Crystals that contain tin: longitudinal speed of sound, bulk modulus, density and Debye temperature

The table below lists the longitudinal speed of sound, bulk modulus, density and Debye temperature of 13 crystals that contain tin. All values were calculated with MACE-MPA-0 in MACE.

```
crystal        structure  longitudinal speed of sound (km/s)  bulk modulus (GPa)  density (g/cm³)  elastic Debye temperature (K)
La4Sn3             I-43d                                 3.3                  37            6.451                          195.7
ZnAg2SnS4           Aem2                                 3.9                  50            4.628                          205.8
Ge4SnSe5            R-3m                                 4.2                  59            5.662                          262.1
BaTiSnPbO6          Imm2                                 4.0                  61            6.639                          303.6
ZnSnO2              C2/m                                 3.9                  68            6.384                          266.5
Si4Ge3SnPb3C5         Pm                                 4.1                  73            6.514                          259.6
Ba4SnPbO8           P2/m                                 4.3                  79            6.557                          288.0
Zn4SiSnO8            I-4                                 5.6                 110            4.936                          373.3
HfCd4SnO8           P2/m                                 4.9                 132            7.808                          333.5
Ba2SrSn3O9         P-3m1                                 6.1                 135            6.632                          480.7
BaSrZrSnO6      P4_2/mmc                                 6.5                 142            6.004                          504.2
Ti6AlSnC2          Fm-3m                                 7.0                 147            5.176                          528.2
ZrGe2SnO8           C222                                 6.6                 152            5.218                          463.3
```

The bulk modulus and the longitudinal speed of sound tend to go together in this table: a higher bulk modulus usually comes with a higher longitudinal speed of sound. Compare ZnSnO2 with Ge4SnSe5. Although ZnSnO2 has the higher bulk modulus (68 GPa versus 59 GPa), its longitudinal speed of sound of 3.9 km/s is lower than the 4.2 km/s of Ge4SnSe5. Looking at the longitudinal speed of sound column, the largest value is 7.0 km/s for Ti6AlSnC2 and the smallest is 3.3 km/s for La4Sn3.